For 10 crystals of four elements, the table gives the density of states near the Fermi level, net spin moment per atom and degree of spin polarisation near the Fermi level as calculated in VASP 6.6.1 at the PBE level.

```
crystal     structure  DOS within 0.2 eV of the Fermi level (states/eV per atom)  net moment per atom (μB)  degree of spin polarisation (%)
Ca2ZrFeO6       Fm-3m                                                      0.350                      0.20                           100.00
Ti2CrCN2         P3m1                                                      0.391                      0.33                             5.03
La2ScFeO6      P4/mmm                                                      0.443                      0.23                            78.29
BaCo2CO          Fmmm                                                      0.470                      0.02                             2.04
NaYVO4           I4mm                                                      0.509                      0.12                            87.91
TaFePb2S6       Fm-3m                                                      0.609                      0.43                            33.19
Fe3Ni3AsP2         Pm                                                      0.685                      0.40                            66.04
MnGaFePt        F-43m                                                      0.735                      1.05                            53.91
Fe2CuAuSb2      P-4m2                                                      0.825                      0.71                            49.11
LuMnCoSi2       I-4m2                                                      0.956                      0.38                            57.44
```

There is a tendency for the net spin moment per atom to be larger when the density of states near the Fermi level is higher. NaYVO4 and Ti2CrCN2 go against this tendency. NaYVO4 has the higher density of states near the Fermi level (0.509 states/eV per atom against 0.391 states/eV per atom), yet its net spin moment per atom is smaller: 0.12 μB against 0.33 μB.

The 4 crystals that contain oxygen have a mean density of states near the Fermi level of 0.443 states/eV per atom, the others a mean of 0.700 states/eV per atom. The density of states near the Fermi level ranges from 0.350 states/eV per atom for Ca2ZrFeO6 to 0.956 states/eV per atom for LuMnCoSi2.